For this screening we calculated the band gaps of 8 crystals of space group Cmcm using PBE as implemented in CP2K 2026.2, and the results are collected in the table. Structural relaxation was done in a separate step with PBEsol, ahead of these calculations. The mean atomic mass in the table is not a calculated result but follows directly from each formula.

<table>
<tr><th>crystal</th><th>mean atomic mass (u)</th><th>band gap (eV)</th></tr>
<tr><td>Zr2HfN3</td><td>67.16</td><td>0.000</td></tr>
<tr><td>La3ReO8</td><td>60.91</td><td>1.909</td></tr>
<tr><td>Hf3Ni2Si3</td><td>92.14</td><td>0.000</td></tr>
<tr><td>MgZr2O5</td><td>35.84</td><td>4.487</td></tr>
<tr><td>Ta3N5</td><td>76.61</td><td>1.289</td></tr>
<tr><td>SrNiTeO</td><td>72.48</td><td>0.000</td></tr>
<tr><td>MgTi2O5</td><td>25.00</td><td>2.842</td></tr>
<tr><td>MgHf2O5</td><td>57.66</td><td>5.043</td></tr>
</table>

Moving down a group changes the band gap in a steady upward way here: MgTi2O5 2.842 eV, MgZr2O5 4.487 eV, MgHf2O5 5.043 eV. Sorting the table by band gap shows that the mean atomic mass mostly goes the other way, so a larger band gap tends to go with a lower mean atomic mass.

An exception to this trend shows up with Ta3N5 and Zr2HfN3. Although Ta3N5 has the larger band gap of the two (1.289 eV against 0.000 eV), its mean atomic mass is higher, at 76.61 u against 67.16 u. MgHf2O5 does not follow the tendency either. Its band gap of 5.043 eV is larger than the 2.842 eV of MgTi2O5, while its mean atomic mass of 57.66 u is higher than that of MgTi2O5, which is 25.00 u. Splitting the table helps here: crystals that contain magnesium (3 of them) average 4.124 eV in band gap, the remaining ones 0.640 eV.